Listed here are 9 point defects in crystals that contain oxygen with their defect formation energy, maximum shift of a host atom and outward shift of the neighbours. All values were calculated with PET-OMAD-S in UPET.

```
crystal,crystal structure,defect,defect formation energy (eV),max. shift of a host atom (Å),mean outward shift of neighbours (Å)
Sr3Ir2O7,Ccce,"Ir vacancy, cell of 47 atoms",1.2,0.7,0.0
RuBiO3,R3c,"Bi-on-Ru antisite, cell of 30 atoms",0.4,0.4,0.2
TiIr2RuO8,Cmm2,"Ir vacancy (site 2 of 2), cell of 23 atoms",2.8,0.3,0.2
Zr2HfTiO8,I-42m,"Ti-on-Zr antisite, cell of 24 atoms",1.4,0.2,-0.2
MgCdSn2O6,R3,"Cd-on-Mg antisite, cell of 40 atoms",3.6,0.2,0.1
Ta2O5,Cmmm,"O vacancy (site 2 of 3), cell of 27 atoms",2.1,0.1,0.0
MgGa2O4,spinel,"Ga-on-Mg antisite, cell of 28 atoms",3.0,0.1,-0.1
Hf9Re4O3,P6_3/mmc,"Hf-on-Re antisite (next to 6 Hf and 6 Re), cell of 32 atoms",0.6,0.0,0.0
HfWO4,P4/mmm,"Hf-on-W antisite, cell of 24 atoms",-5.9,0.0,0.0
```

No clear connection between maximum shift of a host atom and defect formation energy appears in these data. A mean defect formation energy of -1.3 eV holds for the 3 crystals that contain hafnium, against 2.2 eV for all others. For defect formation energy, the extremes are the Cd-on-Mg antisite in MgCdSn2O6 with 3.6 eV and the Hf-on-W antisite in HfWO4 with -5.9 eV. The defects are neutral, and their energies are for atoms exchanged with the pure elements.